Each of the 9 silicon vacancies in the table was calculated with PBEsol in VASP, and the columns give the maximum gap near the Fermi level and maximum atomic spin moment that came out. We did not relax the structures with the same method. They had been relaxed with PBE before these calculations.

```
crystal    crystal structure                                      defect  max. gap near the Fermi level (eV)  max. spin moment of an atom (μB)
Mg2SiSnN4                I-4                Si vacancy, cell of 39 atoms                                 1.0                              0.54
SiO2                P4_12_12                Si vacancy, cell of 23 atoms                                 3.8                              0.76
Si3N4                  I-43d                Si vacancy, cell of 27 atoms                                 3.2                              0.44
Mg2SiO4               spinel                Si vacancy, cell of 55 atoms                                 4.4                              0.59
Si4GeSnN8                 Pm  Si vacancy (site 1 of 4), cell of 27 atoms                                 1.7                              0.58
Si2GeN4                I-42d                Si vacancy, cell of 27 atoms                                 2.3                              0.47
SiGeO4                C222_1                Si vacancy, cell of 23 atoms                                 2.2                              0.80
Si3Ge3N8                  R3                Si vacancy, cell of 27 atoms                                 1.8                              0.49
In2Si2O7                C2/m                Si vacancy, cell of 32 atoms                                 1.4                              0.85
```

Knowing the maximum gap near the Fermi level of a crystal in this table tells you little about its maximum atomic spin moment. The Si vacancy in In2Si2O7 has the largest maximum atomic spin moment in the table, at 0.85 μB, and the Si vacancy in Si3N4 has the smallest maximum atomic spin moment, at 0.44 μB. The 4 crystals that contain oxygen have a mean maximum atomic spin moment of 0.75 μB, the others one of 0.50 μB.